Minimum direct gap, effective hole mass and mean nearest-neighbour distance computed for crystals of space group P3m1

We calculated the minimum direct gap, effective hole mass and mean nearest-neighbour distance of 6 crystals of space group P3m1 with PBE+D4, using CP2K. The results are listed below.

| crystal | minimum direct gap (eV) | hole mass (mₑ) | mean nearest-neighbour distance (Å) |
|---|---|---|---|
| Cu2AuI3 | 0.45 | 0.323 | 2.6167 |
| Al2InSb2As | 0.32 | 0.102 | 2.5941 |
| ZnCd5Se3S3 | 0.64 | 0.273 | 2.5352 |
| Al2SbAs | 0.34 | 0.233 | 2.5186 |
| AlBN2 | 5.13 | 0.824 | 1.6469 |
| Zn3HgSe2S2 | 0.73 | 0.245 | 2.4176 |

The mean nearest-neighbour distance is largest for Cu2AuI3, at 2.6167 Å, and smallest for AlBN2, at 1.6469 Å. The minimum direct gap and the mean nearest-neighbour distance tend to move in opposite directions: a larger minimum direct gap usually comes with a smaller mean nearest-neighbour distance. Cu2AuI3 and Al2InSb2As go against this tendency. Cu2AuI3 has the larger minimum direct gap (0.45 eV against 0.32 eV), yet its mean nearest-neighbour distance is larger: 2.6167 Å against 2.5941 Å.